I calculated the effective electron mass and minimum direct gap of 6 crystals of three elements with TPSS, using VASP 6.6.1, and the values are collected below. The geometries used here had been relaxed with PBE in advance. I list the mean atomic mass for reference. It comes from the formula, not from the calculations.

| crystal | electron mass (mₑ) | minimum direct gap (eV) | mean atomic mass (u) |
|---|---|---|---|
| Mg5Zn2O7 (C2/m) | 0.29 | 2.84 | 26.0 |
| HfSi4C5 (R3m) | 0.69 | 1.48 | 35.1 |
| Cd3Te2Se (P3m1) | 0.06 | 0.45 | 111.9 |
| ScInO3 (R32) | 0.34 | 3.07 | 41.6 |
| AlInO3 (R32) | 0.25 | 2.68 | 38.0 |
| HfGeO4 (P-4m2) | 0.24 | 1.09 | 52.5 |

- Crystals with a larger minimum direct gap mostly have a larger effective electron mass as well.
- One exception is Mg5Zn2O7: its minimum direct gap is larger than that of HfSi4C5 (2.84 eV against 1.48 eV), yet its effective electron mass is smaller (0.29 mₑ against 0.69 mₑ).
- ScInO3 has the largest minimum direct gap in the table (3.07 eV), and Cd3Te2Se has the smallest minimum direct gap (0.45 eV).